Band gap and ionisation energy of films with (010) faces

We report the band gap and ionisation energy of 8 films with (010) faces. The values were obtained from rev-vdW-DF2 calculations in VASP. Before these calculations, the structures were relaxed with r2SCAN, which is a different method.

```
crystal,crystal structure,film,band gap (eV),ionisation energy (eV)
SrSnS2(010),P2_1/c,17.5 Å,1.594,4.1
Ta2O5(010),Pmmn,6.5 Å,1.958,5.8
GeSnO4(010),Cmmm,13.3 Å,1.086,7.6
SnSiO4(010),Cmmm,9.7 Å,1.401,7.2
SiGe(010),Cm,"7.9 Å, H-capped",1.164,4.7
ZrHfO4(010),Pc,15.7 Å,3.741,7.5
Pb3TeSe2(010),C2/c,19.8 Å,0.349,4.9
Ge6TeSe5(010),Cm,17.8 Å,0.629,5.0
```

The band gap is largest for ZrHfO4(010) and smallest for Pb3TeSe2(010). No consistent trend connects the band gap with the ionisation energy in this table. The 4 crystals that contain oxygen have a mean band gap of 2.046 eV, compared with 0.934 eV for the others.